### Crystals that contain hafnium: band gaps

We calculated band gaps for 13 crystals that contain hafnium with PBE0, using the unnamed plane-wave code. The table gives the results. The crystal structures were relaxed beforehand with PBEsol. Mean atomic masses are taken from the formulas, not from the calculations.

```
crystal      structure  mean atomic mass (u)  band gap (eV)
HfTiPb2O6       P4/mmm                 73.68           4.29
ZrHfSn2O6          R3m                 60.31           4.37
Lu2Hf2O7         Fd-3m                 74.45           4.90
Sr2HfTiO6         Amm2                 49.76           5.08
ZrHfTiGeO8         I-4                 43.18           5.70
Zr2HfTiO8          I-4                 44.73           5.88
ZrHfO4           I-4m2                 55.62           6.50
Zr3HfO8          I-42m                 48.35           6.60
ZrHf2SiO8          I-4                 50.36           6.72
ZrHfO4          I4_1/a                 55.62           6.75
HfSi4Ge3O16         P1                 31.86           7.08
Hf3Si4GeO16         P1                 40.68           7.13
HfSi2GeO8         P2_1                 36.27           7.22
```

A larger band gap generally goes with a lower mean atomic mass in this set. The trend does not hold for ZrHfO4 (I4_1/a) and ZrHfTiGeO8. With 6.75 eV against 5.70 eV, the band gap of ZrHfO4 (I4_1/a) is larger, while its mean atomic mass, 55.62 u against 43.18 u, is higher.

These results say nothing about whether each crystal can be made, and some of them exist only as calculated structures.